Table of calculated lattice parameter c and Fermi velocity for crystals of the NiAs type

The table below lists the lattice parameter c and Fermi velocity of 14 crystals of the NiAs type, calculated with WC in GPAW. Mean atomic masses are included for reference. They follow from the formula and are not outputs of the calculations.

```
crystal	mean atomic mass (u)	c (Å)	mean Fermi velocity (×10⁵ m/s)
NbS	62.48	7.15	3.1
NbAs	83.91	6.99	3.2
BeTe	68.31	5.99	5.6
AlP	28.98	5.76	5.8
AuPb	202.08	5.64	11.9
PdTe	117.01	5.63	6.0
AuSn	157.84	5.59	11.4
TaN	97.48	5.58	4.3
PtBi	202.03	5.51	9.2
AuSi	112.53	5.50	8.6
PtSn	156.90	5.46	9.9
VN	32.47	5.28	2.7
GeC	42.32	5.22	6.7
NiAs	66.81	4.96	5.4
```

The lattice parameter c ranges from 4.96 Å for NiAs to 7.15 Å for NbS. For the crystals listed, the lattice parameter c gives no reliable indication of the Fermi velocity. With a lattice parameter c of 5.64 Å, AuPb is close to PdTe (5.63 Å). Their Fermi velocities, however, are clearly different: 11.9 ×10⁵ m/s for AuPb and 6.0 ×10⁵ m/s for PdTe.